Here is a table of 17 crystals that contain strontium with their volume per atom and shear modulus, all calculated with PBEsol in the unnamed plane-wave code.

| crystal | structure | volume per atom (Å³) | shear modulus (GPa) |
|---|---|---|---|
| SrCaGe2O6 | Pmma | 10.7 | 125.5 |
| Sr2TiRuO6 | Fm-3m | 11.8 | 101.1 |
| Sr3MgO4 | P4/mmm | 15.3 | 61.1 |
| BaSrCa8 | P4/m | 43.3 | 7.2 |
| Sr2TiTaNi2As4 | C222 | 19.8 | 30.4 |
| BaSrBiCl | P4/mmm | 36.6 | 16.0 |
| Sr2Nb2O7 | C2/m | 17.6 | 23.4 |
| BaSrZrTiO6 | F-43m | 13.2 | 100.0 |
| Sr3Al2O6 | I4/mmm | 12.8 | 73.7 |
| Sr2CuTeO6 | I4/m | 12.5 | 49.1 |
| SrRhAs | P6_3/mmc | 22.5 | 31.2 |
| SrY2CoO5 | Immm | 12.8 | 62.0 |
| SrHfTi2O6 | P4/mmm | 11.3 | 65.9 |
| Ba2SrS3 | Immm | 30.0 | 28.0 |
| SrTaNO2 | C2/m | 13.0 | 111.1 |
| KSrTi2O6 | P4/mmm | 11.9 | 104.0 |
| Sr2ZrHfO6 | P4/mmm | 14.0 | 98.3 |

In most cases, a crystal whose shear modulus is higher has a volume per atom that is smaller. SrTaNO2 and SrHfTi2O6 are a case where the trend breaks. Although SrTaNO2 has the higher shear modulus, at 111.1 GPa versus 65.9 GPa, its volume per atom is larger, at 13.0 Å³ versus 11.3 Å³.